In SIESTA 5.4.2, with PBEsol, the formation energy and band gap were calculated for 7 crystals that contain gallium, and the table reports the results. Mean atomic masses in the table follow directly from the formulas and are not results of the calculations.

| crystal | formation energy (eV/atom) | mean atomic mass (u) | band gap (eV) |
|---|---|---|---|
| TiMnGa2 (Cmmm) | −0.3086 | 61 | 0.0 |
| GaBSbAs (P3m1) | 0.2144 | 69 | 0.0 |
| AlGa2SbAs2 (P3m1) | −0.2620 | 73 | 0.0 |
| Ga2Tl2Te3Se (Pma2) | −0.3953 | 126 | 0.2 |
| Cs2LiGaCl6 (P4/mmm) | −1.7622 | 56 | 0.5 |
| AlGa4As5 (Imm2) | −0.3553 | 68 | 0.7 |
| Li2AlGaTe4 (Pc) | −0.6182 | 78 | 1.8 |

Averaged over the 3 crystals that contain aluminium, the band gap comes to 0.8 eV. For the others the mean is 0.2 eV. Taken over the whole table, a lower formation energy is mostly found together with a larger band gap. An exception is AlGa4As5 against Ga2Tl2Te3Se: AlGa4As5 has the larger band gap of the two (0.7 eV against 0.2 eV), yet its formation energy of −0.3553 eV/atom is higher than that of Ga2Tl2Te3Se (−0.3953 eV/atom).